Here you find 15 point defects in crystals that contain silicon. For each of them, the change in volume per atom and distance to the site's neighbours were calculated with PBEsol in the unnamed plane-wave code, and the table shows the results.

```
crystal      crystal structure                                         defect  change in volume (%)  mean distance to neighbours (Å)
Si9Ge                      R3m                     Al-doped, cell of 40 atoms                  0.64                             2.42
Si2Ge                       Cm                     Sb-doped, cell of 24 atoms                  1.49                             2.58
Cd2SiGeO6                   R3                     Sb-doped, cell of 40 atoms                  4.46                             2.02
Cu2HgSiTe4               I-42m                     In-doped, cell of 32 atoms                  0.95                             2.88
Si11Ge3                     Cm                      B-doped, cell of 28 atoms                 -3.35                             2.06
ZrTi3Si4                    Pm                                       6.25% Al                  0.79                             2.64
SrPt2Si                 P6_222                     Ca-doped, cell of 36 atoms                 -0.45                             3.48
CdCuAgSiSe4                I-4                     Ga-doped, cell of 32 atoms                 -0.28                             2.60
Si3Ge2C                     Cm                                        16.7% B                  0.74                             2.07
Zn2Si2As3P                  C2                     Te-doped, cell of 32 atoms                  2.75                             2.62
SiGe3O8                     C2                     Al-doped, cell of 48 atoms                  1.45                             1.74
Ni3PtSi3Ge                  Pm                                       8.33% Pd                  1.41                             2.58
ThRhSi3                   I4mm                     Zn-doped, cell of 25 atoms                  0.46                             2.52
Si5Ge6Sn                  P3m1                     Bi-doped, cell of 48 atoms                  0.63                             2.70
Si2Ge2SnC                 P3m1  25% B, −2% biaxial strain in the (0001) plane                 -1.35                             1.56
```

The largest change in volume per atom in the table belongs to Sb-doped Cd2SiGeO6 and the smallest change in volume per atom to B-doped Si11Ge3. The change in volume per atom and the distance to the site's neighbours vary here without any evident relation to each other.